For 11 crystals that contain mercury, the bulk modulus, maximum zone-centre phonon frequency without LO shift and volume per atom were calculated with PET-OMat-S+D3(BJ) using UPET. The results are collected in the following table.

```json
[
  {"crystal": "Cd2HgCl6", "structure": "C2/m", "bulk modulus (GPa)": 20.6, "max. phonon at Γ, no LO shift (cm⁻¹)": 221.66, "volume per atom (Å³)": 25.537},
  {"crystal": "Hg5Te4Se", "structure": "I-4", "bulk modulus (GPa)": 39.6, "max. phonon at Γ, no LO shift (cm⁻¹)": 156.48, "volume per atom (Å³)": 33.999},
  {"crystal": "HgCdTe2", "structure": "P3m1", "bulk modulus (GPa)": 40.4, "max. phonon at Γ, no LO shift (cm⁻¹)": 144.14, "volume per atom (Å³)": 34.946},
  {"crystal": "Mg3HgSe4", "structure": "Pm", "bulk modulus (GPa)": 49.1, "max. phonon at Γ, no LO shift (cm⁻¹)": 305.43, "volume per atom (Å³)": 26.735},
  {"crystal": "Hg6TeS5", "structure": "C2", "bulk modulus (GPa)": 51.1, "max. phonon at Γ, no LO shift (cm⁻¹)": 268.60, "volume per atom (Å³)": 27.332},
  {"crystal": "Hg2SeS", "structure": "P3m1", "bulk modulus (GPa)": 51.3, "max. phonon at Γ, no LO shift (cm⁻¹)": 265.25, "volume per atom (Å³)": 27.696},
  {"crystal": "ZnHg4Se3S2", "structure": "Imm2", "bulk modulus (GPa)": 52.3, "max. phonon at Γ, no LO shift (cm⁻¹)": 293.47, "volume per atom (Å³)": 26.497},
  {"crystal": "Hg7Se2S5", "structure": "R3m", "bulk modulus (GPa)": 52.9, "max. phonon at Γ, no LO shift (cm⁻¹)": 278.34, "volume per atom (Å³)": 26.916},
  {"crystal": "Cd4HgS5", "structure": "R3m", "bulk modulus (GPa)": 57.7, "max. phonon at Γ, no LO shift (cm⁻¹)": 295.36, "volume per atom (Å³)": 25.343},
  {"crystal": "Zn2HgSe2S", "structure": "Imm2", "bulk modulus (GPa)": 60.1, "max. phonon at Γ, no LO shift (cm⁻¹)": 274.97, "volume per atom (Å³)": 23.647},
  {"crystal": "Be3HgSeS3", "structure": "P3m1", "bulk modulus (GPa)": 78.5, "max. phonon at Γ, no LO shift (cm⁻¹)": 651.99, "volume per atom (Å³)": 17.127}
]
```

- Of the crystals in the table, Be3HgSeS3 has the highest bulk modulus at 78.5 GPa, and Cd2HgCl6 the lowest at 20.6 GPa.
- In general, the maximum zone-centre phonon frequency without LO shift is higher where the bulk modulus is higher, with some exceptions.
- One departure from the trend concerns Zn2HgSe2S and Mg3HgSe4. With a bulk modulus of 60.1 GPa, Zn2HgSe2S lies above Mg3HgSe4 at 49.1 GPa, but its maximum zone-centre phonon frequency without LO shift, 274.97 cm⁻¹, is lower than that of Mg3HgSe4, 305.43 cm⁻¹.